## Computed density of states near the Fermi level, work function and surface energy of films with (010) faces

For 13 films with (010) faces, the table gives the density of states near the Fermi level, work function and surface energy. These values come from calculations with PBE, carried out in CP2K.

| crystal | crystal structure | film | DOS within 0.2 eV of the Fermi level (states/eV per atom) | work function (eV) | surface energy (J/m²) |
|---|---|---|---|---|---|
| TiMo2(010) | Fmmm | 4.6 Å | 1.541 | 4.55 | 2.444 |
| TaWMo(010) | Fmm2 | 11.5 Å | 0.717 | 4.70 | 2.856 |
| VRuO4(010) | Cmmm | 13.3 Å | 0.694 | 6.36 | 0.519 |
| TiSi(010) | Cmmm | 18.8 Å | 0.659 | 3.61 | 1.185 |
| NiPtSiGe(010) | P2_1/m | 5.4 Å | 0.576 | 4.75 | 1.398 |
| CrSb2(010) | Pnnm | 6.9 Å | 0.543 | 4.80 | 0.671 |
| Al6Co(010) | Immm | 5.6 Å | 0.539 | 4.30 | 1.244 |
| NiPdSiGe(010) | Pmn2_1 | 11.4 Å | 0.538 | 4.76 | 1.279 |
| TaNbGa6(010) | C2/m | 7.7 Å | 0.533 | 4.26 | 1.397 |
| Pd2SiGe(010) | Pmc2_1 | 12.5 Å | 0.429 | 4.28 | 1.429 |
| Mg3ZnIn2(010) | P-62m | 14.9 Å | 0.394 | 3.76 | 0.521 |
| W2MoSi6(010) | Fmmm | 15.7 Å | 0.348 | 4.59 | 2.477 |
| WP2(010) | Cmc2_1 | 22.3 Å | 0.285 | 4.98 | 1.435 |

Between the density of states near the Fermi level and the surface energy there is no clear relation in this table. The highest surface energy in the table belongs to TaWMo(010), at 2.856 J/m², and the lowest to VRuO4(010), at 0.519 J/m².